For 13 crystals of space group C2/m, densities of states near the Fermi level were calculated with MS2 using VASP. The results are tabulated below. The crystal structures were relaxed beforehand with r2SCAN. Unlike the other columns, the mean atomic mass comes from the formula alone.

```
crystal   mean atomic mass (u)  DOS within 0.2 eV of the Fermi level (states/eV per atom)
WAs2                     111.2                                                       0.37
HfTa3N4                   97.2                                                       0.29
Ta3W2C5                   97.1                                                       0.35
HfTa3C4                   96.2                                                       0.28
Hf2WMoN4                  86.6                                                       0.24
Ir2B3                     83.4                                                       0.30
ZrHfN2                    74.4                                                       0.31
Ti2Ta3C5                  69.9                                                       0.29
HfMo3N4                   65.3                                                       0.34
HfNb3N4                   64.2                                                       0.35
HfTiC2                    62.6                                                       0.13
LiZr2S4                   45.4                                                       0.34
Ti4CN3                    30.7                                                       0.36
```

Of the crystals listed, WAs2 has the highest density of states near the Fermi level (0.37 states/eV per atom) and HfTiC2 the lowest density of states near the Fermi level (0.13 states/eV per atom). There is no evident relation between the density of states near the Fermi level and the mean atomic mass among the crystals listed. Of the crystals listed, 7 contain hafnium. Their mean density of states near the Fermi level is 0.28 states/eV per atom, compared with 0.33 states/eV per atom for the others.